## Density of states near the Fermi level, formation energy and volume per atom of crystals that contain oxygen from calculation

Using LDA in the unnamed code, we calculated the density of states near the Fermi level, formation energy and volume per atom of 8 crystals that contain oxygen, which the table below summarizes. Calculations with LDA usually yield volumes slightly below measured values, and densities slightly above them.

```
crystal    structure  DOS within 0.2 eV of the Fermi level (states/eV per atom)  formation energy (eV/atom)  volume per atom (Å³)
Sr2HfNbO6     P4/mmm                                                        0.2                       −3.42                  13.1
InAgO2          P3m1                                                        0.4                       −0.86                  15.4
Sr2TiBiO6     P4/mmm                                                        0.1                       −2.69                  13.4
LaFeAsO       P4/nmm                                                        0.5                       −2.00                  16.2
La2AlRuO6      Fm-3m                                                        0.4                       −3.02                  11.1
GaAgTeO          R3m                                                        0.3                       −0.44                  17.8
Sr2TiTaO6     P4/mmm                                                        0.2                       −3.44                  12.1
ReMoO6        P4/mmm                                                        0.2                       −2.11                  13.1
```

Of the crystals in the table, GaAgTeO has the highest formation energy (−0.44 eV/atom) and Sr2TiTaO6 the lowest formation energy (−3.44 eV/atom). Where the volume per atom is larger, the formation energy is usually higher too. Sr2HfNbO6 departs from this trend. Its volume per atom is larger than that of La2AlRuO6 (13.1 Å³ against 11.1 Å³), yet its formation energy is lower (−3.42 eV/atom against −3.02 eV/atom). For the 3 crystals that contain strontium, the mean formation energy is −3.18 eV/atom. The remaining crystals average −1.69 eV/atom.